Results for crystals of space group P3m1: elastic constant C11, elastic constant C33 and density of states near the Fermi level

For 12 crystals of space group P3m1, elastic constant C11, elastic constant C33 and density of states near the Fermi level were calculated with r2SCAN in the unnamed code and are tabulated below.

\begin{tabular}{lrrr}
\hline
crystal & C11 (GPa) & C33 (GPa) & DOS within 0.2 eV of the Fermi level (states/eV per atom) \\
\hline
HfNbN & 405.9 & 437.39 & 0.2 \\
Hf2TiCN2 & 492.0 & 476.63 & 0.3 \\
HfTi3Al2C2 & 313.9 & 282.48 & 0.3 \\
Hf2VCN2 & 476.0 & 454.57 & 0.4 \\
TaWMoN3 & 654.5 & 720.61 & 0.4 \\
ZrTa2SiC4 & 301.5 & 259.09 & 0.6 \\
NbMoSi & 232.1 & 261.97 & 0.6 \\
Al3CoRh & 249.1 & 311.33 & 0.7 \\
TiCu & 110.6 & 214.23 & 0.8 \\
CuPtIrRu & 490.4 & 394.65 & 1.0 \\
NiCuRu & 400.9 & 380.51 & 1.1 \\
AgRh2Ru & 377.6 & 324.38 & 1.3 \\
\hline
\end{tabular}

A higher elastic constant C11 mostly goes with a higher elastic constant C33. Compared with Al3CoRh, HfTi3Al2C2 has a higher elastic constant C11 (313.9 GPa, 249.1 GPa) and still a lower elastic constant C33 (282.48 GPa, 311.33 GPa). For the 4 entries that contain nitrogen, the mean elastic constant C33 comes to 522.30 GPa, compared with 303.58 GPa for the rest. With 720.61 GPa, TaWMoN3 tops the table in elastic constant C33. At the bottom is TiCu, with 214.23 GPa.